A table of computed minimum direct gaps for crystals of space group Pm

This table gives computed minimum direct gaps for 9 crystals of space group Pm. The calculations used HSE06 as implemented in VASP 6.6.1. The crystal structures were relaxed beforehand with r2SCAN. The mean atomic mass column requires no calculation. The formula alone determines it.

| crystal | mean atomic mass (u) | minimum direct gap (eV) |
|---|---|---|
| Sc2Al3B3N8 | 20 | 3.6 |
| HfTi3O8 | 38 | 4.8 |
| YSc4In3N8 | 45 | 2.1 |
| Zr3TiSe2O6 | 48 | 2.1 |
| ZnSnO2 | 54 | 1.5 |
| Si5Ge7 | 54 | 1.1 |
| Si3Ge12Sn | 67 | 0.6 |
| ZrSiGe4Sn2 | 81 | 0.7 |
| Zn3CdTe2Se2 | 90 | 1.6 |

A higher mean atomic mass usually goes with a smaller minimum direct gap in this set. Compare Zn3CdTe2Se2 with Si5Ge7. The mean atomic mass is higher for Zn3CdTe2Se2 (90 u against 54 u). The minimum direct gap is larger for Zn3CdTe2Se2 (1.6 eV against 1.1 eV). Averaged over the 3 crystals that contain germanium, the minimum direct gap is 0.8 eV. The other crystals give a mean of 2.6 eV.